Using VASP 6.6.1 with r2SCAN, the mean nearest-neighbour distance and density of states near the Fermi level were calculated for 11 crystals of four elements, and the table below gives the values. Unlike the other columns, the mean atomic mass is not calculated but follows directly from the formula.

```
crystal             mean atomic mass (u)  mean nearest-neighbour distance (Å)  DOS within 0.2 eV of the Fermi level (states/eV per atom)
TaNbSi3C5 (P3m1)                      42                               1.9484                                                       0.36
ZrTi3NbN5 (I4mm)                      40                               2.1203                                                       0.37
Ta2NbV2C5 (Imm2)                      62                               2.1398                                                       0.43
HfTiMo2C4 (C2/m)                      58                               2.1555                                                       0.31
HfTaVN3 (P3m1)                        75                               2.1611                                                       0.57
ZrNbGe2O6 (P4/mmm)                    43                               2.1618                                                       0.36
TaNb2CN2 (P-3m1)                      68                               2.1874                                                       0.42
Zr2NbCN2 (Imm2)                       53                               2.2468                                                       0.31
Al3CuPd3Pt (P4mm)                     82                               2.6032                                                       0.31
NbWSi2Ge2 (C2/m)                      80                               2.6681                                                       0.24
ZnCd2TeSe2 (P-3m1)                    96                               2.8126                                                       0.18
```

Among these crystals, the largest mean nearest-neighbour distance belongs to ZnCd2TeSe2 (2.8126 Å) and the smallest mean nearest-neighbour distance to TaNbSi3C5 (1.9484 Å). Where the mean nearest-neighbour distance is larger, the mean atomic mass is mostly higher too.

Compared with Ta2NbV2C5, ZrNbGe2O6 has the larger mean nearest-neighbour distance (2.1618 Å against 2.1398 Å). Even so, its mean atomic mass is lower: 43 u against 62 u. Likewise, Zr2NbCN2 has a larger mean nearest-neighbour distance than HfTaVN3 (2.2468 Å versus 2.1611 Å), while its mean atomic mass is lower, with 53 u for Zr2NbCN2 against 75 u for HfTaVN3. Close in mean nearest-neighbour distance (2.1611 Å and 2.1618 Å), the crystals HfTaVN3 and ZrNbGe2O6 are far apart in mean atomic mass, at 75 u and 43 u.